# Calculated volume per atom, minimum direct gap and formation energy of crystals of space group P-3m1 that contain tellurium

The 13 crystals of space group P-3m1 that contain tellurium in the table are listed with their volume per atom, minimum direct gap and formation energy. These were obtained from calculations with PBEsol in VASP 6.6.1.

```
crystal	volume per atom (Å³)	minimum direct gap (eV)	formation energy (eV/atom)
SnPb2Te2Se	30.935	0.2	-0.40
Sr3TeO2	22.170	0.4	-2.24
LiSbTe2	27.444	0.8	-0.44
SrAg2Te2	28.038	0.8	-0.71
KLiCu2Te2	22.509	0.8	-0.55
Y2Ge2Te5	29.932	0.9	-0.77
NaLiCu2Te2	20.404	0.9	-0.49
Sr2GeTe3	32.625	0.9	-1.13
Mg6Te5Se	24.804	1.1	-0.88
Mg3Te2Se	23.870	1.4	-0.95
W2TeO9	13.683	2.0	-1.76
Ca2MgTe3	29.368	2.4	-1.36
SrCa2Te3	32.843	2.4	-1.68
```

The largest volume per atom belongs to SrCa2Te3 (32.843 Å³), the smallest volume per atom to W2TeO9 (13.683 Å³). For these crystals, the formation energy gives no clear indication of the volume per atom. It should be kept in mind that these calculations do not decide whether all of the crystals can be made, and that some exist only on paper.